# Films with (110) faces and their electron affinity, minimum direct gap and ionisation energy

This table covers 11 films with (110) faces. For each crystal it gives the electron affinity, minimum direct gap and ionisation energy. The values come from calculations with HSE06@PBE in GPAW. Structure relaxation was done separately, with PBE.

```
crystal         crystal structure                     film  electron affinity (eV)  minimum direct gap (eV)  ionisation energy (eV)
CdSe(110)             zinc blende                    4.4 Å                   3.682                    2.655                   6.337
Cs2HgO2(110)               I4/mmm                    9.6 Å                   1.327                    3.563                   4.890
Ga5Sb3P2(110)                   –   11 Å, P at the surface                   4.389                    0.648                   5.031
ZnCl2(110)                  I-42d                    6.2 Å                   3.400                    5.352                   8.749
Mg2ZnCdO4(110)               P4mm                    8.9 Å                   3.641                    3.112                   6.099
Y2Si2O7(110)                 C2/m                   10.8 Å                   1.767                    5.861                   7.628
SrH2(110)                fluorite                   10.4 Å                   1.482                    2.414                   3.888
InAs(110)                       –  11 Å, As at the surface                   4.128                    1.039                   5.167
CdS(110)              zinc blende                    4.2 Å                   3.710                    2.964                   6.674
BaSrCl2F2(110)               Imma                    8.6 Å                   1.139                    6.392                   7.528
ZnBeSe2(110)                I-42d                    9.7 Å                   3.105                    3.502                   6.468
```

The electron affinity ranges from 1.139 eV for BaSrCl2F2(110) to 4.389 eV for Ga5Sb3P2(110). Compare the electron affinity with the minimum direct gap. Where the electron affinity is larger, the minimum direct gap tends to be smaller. Not every pair follows the trend. For ZnCl2(110), the electron affinity is 3.400 eV and the minimum direct gap is 5.352 eV. For SrH2(110), they are 1.482 eV and 2.414 eV. So ZnCl2(110) has the larger electron affinity but the larger minimum direct gap. 3 crystals in the table contain cadmium. Their mean electron affinity is 3.678 eV. The mean for the others is 2.592 eV.